## Calculation of density of states near the Fermi level and maximum atomic spin moment for crystals of space group P4/mmm

For 7 crystals of space group P4/mmm, the density of states near the Fermi level and maximum atomic spin moment were calculated with PBEsol using FLEUR, and the values are given below. The crystal structures had been relaxed with PBE before these calculations were made. It should be kept in mind that the mean atomic mass is given by the formula alone.

| crystal | DOS within 0.2 eV of the Fermi level (states/eV per atom) | mean atomic mass (u) | max. spin moment of an atom (μB) |
|---|---|---|---|
| FeCo2SnC | 0.89 | 60.89 | 1.052 |
| Mn6GeSn | 1.12 | 65.12 | 2.107 |
| FeNi | 0.64 | 57.27 | 2.647 |
| CdFeCo2 | 0.93 | 71.53 | 2.700 |
| Fe2CoPd | 0.71 | 69.26 | 2.878 |
| FePt | 0.68 | 125.46 | 2.964 |
| FePd | 0.70 | 81.13 | 3.014 |

The largest maximum atomic spin moment in the table is found for FePd (3.014 μB), the smallest for FeCo2SnC (1.052 μB). A tendency is seen for the mean atomic mass to rise with the maximum atomic spin moment: a larger maximum atomic spin moment mostly goes with a higher mean atomic mass. An exception is found in FeNi and FeCo2SnC: the maximum atomic spin moment of FeNi is larger (2.647 μB against 1.052 μB), yet its mean atomic mass is lower (57.27 u against 60.89 u).